For 8 crystals of space group R-3m, the band gaps are given in the following table. The values were obtained from calculations with WC in ABINIT. The structures were not relaxed in these calculations. They had already been relaxed with PBEsol. The mean atomic mass is not calculated in the same way as the other columns. It is obtained from the formula alone.

```
crystal	mean atomic mass (u)	band gap (eV)
MgZnO2	30.4	2.633
HfSi5N8	30.8	1.834
Ca2PI	59.5	1.488
Ca2PBr	47.8	1.428
Ca2PCl	36.6	1.341
MgCdS2	50.2	1.264
NaYbSe2	88.5	0.000
NaYbTe2	112.8	0.000
```

As a rule, crystals with a larger band gap are seen to have a lower mean atomic mass, although there are exceptions. Not all crystals follow the trend, as Ca2PI and Ca2PCl show. The band gap is larger for Ca2PI (1.488 eV versus 1.341 eV), but the mean atomic mass of Ca2PI, 59.5 u, is higher than that of Ca2PCl, 36.6 u. A single element is replaced by the next one down its group in the series Ca2PCl 1.341 eV, Ca2PBr 1.428 eV, Ca2PI 1.488 eV. At each step, the band gap rises.